## Computed mean nearest-neighbour distance and Grüneisen parameter of crystals of space group Imm2

This table gives the mean nearest-neighbour distance and Grüneisen parameter of 16 crystals of space group Imm2. Every value was computed with PET-OMAD-S using UPET.

```
crystal    mean nearest-neighbour distance (Å)  Grüneisen parameter at 300 K
AlGaInAs3                                 2.49                         0.487
B3SbAs2                                   2.09                         0.744
Al3Sb2P                                   2.47                         0.464
Ga2InP3                                   2.38                         0.666
AlIn2Sb3                                  2.72                         0.693
AlIn2P3                                   2.42                         0.563
In3Sb2P                                   2.64                         0.528
AlCuPt                                    2.60                         2.359
BaSrLi2P2                                 2.76                         1.058
MgCd2S3                                   2.47                         0.423
Al2InP3                                   2.39                         0.499
AlNiCu                                    2.49                         1.823
Al2BP3                                    2.11                         0.545
In3AsP2                                   2.56                         0.563
AlB2P3                                    2.03                         0.898
Ga3Sb2P                                   2.46                         0.748
```

AlCuPt has the largest Grüneisen parameter in the table, at 2.359, and MgCd2S3 the smallest, at 0.423. No clear relation between Grüneisen parameter and mean nearest-neighbour distance appears in this table. For Al3Sb2P 0.464, Ga3Sb2P 0.748, In3Sb2P 0.528, where one element moves down its group, the Grüneisen parameter does not move consistently one way.